Crystals of space group P2/m: band gaps

Calculations with vdW-DF-C09 in SIESTA gave the band gaps listed here for 9 crystals of space group P2/m. All calculations use crystal structures relaxed previously with PBE+D3(BJ). No calculation is needed for the mean atomic mass, which follows from the formula.

\begin{tabular}{lrr}
\hline
crystal & mean atomic mass (u) & band gap (eV) \\
\hline
TaNb3S8 & 59.68 & 0.0 \\
TiPtS4 & 61.86 & 0.2 \\
ZrPtS4 & 69.09 & 0.5 \\
ZrTiSe4 & 75.83 & 0.0 \\
HfPtS4 & 83.64 & 0.6 \\
TiPtSe4 & 93.14 & 0.0 \\
MgZnI4 & 99.55 & 2.1 \\
CuBiI2Br2 & 114.36 & 0.3 \\
TiPtTe4 & 125.56 & 0.0 \\
\hline
\end{tabular}

The series TiPtS4 0.2 eV, ZrPtS4 0.5 eV, HfPtS4 0.6 eV shows the band gap rising at every step down the group. The band gap and the mean atomic mass show no clear relation in this table. Of the crystals, 4 contain titanium. Their mean band gap is 0.1 eV, compared with 0.7 eV for the remainder.